The table lists the maximum atomic spin moment and density of 10 crystals that contain oxygen, as calculated at the PBEsol level with Quantum ESPRESSO 7.5.

```
crystal      structure  max. spin moment of an atom (μB)  density (g/cm³)
MnBO3              R-3                               3.8              4.3
Mn5O8             C2/m                               3.4              5.1
LiFeAsO4          Pnma                               3.3              4.3
MnCrO4            Cmmm                               2.1              5.2
TiZnNi3SiO8        R3m                               1.5              5.4
NbVSe2O2          Cmmm                               1.0              6.1
Ca2CoO3           Immm                               0.9              4.4
La2TiCoO6       P4/mmm                               0.4              7.0
Sr2MgReO6         I4/m                               0.4              6.6
Hf2TiNbO8         Cmm2                               0.3              7.4
```

A mean density of 6.6 g/cm³ is obtained for the 3 crystals that contain titanium, compared with 5.1 g/cm³ for the rest. Crystals with a higher density tend to have a smaller maximum atomic spin moment. MnCrO4 goes against this: its density is higher than that of Ca2CoO3 (5.2 g/cm³ against 4.4 g/cm³), yet its maximum atomic spin moment is larger (2.1 μB against 0.9 μB).